Calculated elastic constant C11, Debye temperature, elastic constant C33 and basal-plane lattice thermal conductivity at 300 K for crystals that contain oxygen

This entry holds the elastic constant C11, Debye temperature, elastic constant C33 and basal-plane lattice thermal conductivity at 300 K of 7 crystals that contain oxygen, as calculated with PET-OMAD-S in UPET.

| crystal | structure | C11 (GPa) | elastic Debye temperature (K) | C33 (GPa) | basal-plane lattice thermal conductivity at 300 K (W/(m K)) |
|---|---|---|---|---|---|
| LiCoO2 | R-3m | 379.79 | 692.36 | 238 | 38 |
| Ga2O3 | R-3c | 373.52 | 593.08 | 324 | 13 |
| MgZnO2 | R-3m | 318.81 | 634.98 | 322 | 11 |
| BeO | P4_2/mnm | 300.17 | 1082.54 | 430 | 147 |
| Sr2CaO3 | P-3m1 | 172.65 | 475.10 | 172 | 6 |
| LaScO3 | P-6m2 | 160.62 | 380.62 | 347 | 8 |
| NaTlO2 | R-3m | 160.02 | 308.32 | 109 | 5 |

BeO has the highest Debye temperature here, at 1082.54 K, and NaTlO2 the lowest, at 308.32 K. There is a tendency for basal-plane lattice thermal conductivity at 300 K and Debye temperature to go up together, with some exceptions. Ga2O3 and MgZnO2 go against this tendency. Ga2O3 has the higher basal-plane lattice thermal conductivity at 300 K (13 W/(m K) against 11 W/(m K)), yet its Debye temperature is lower (593.08 K against 634.98 K).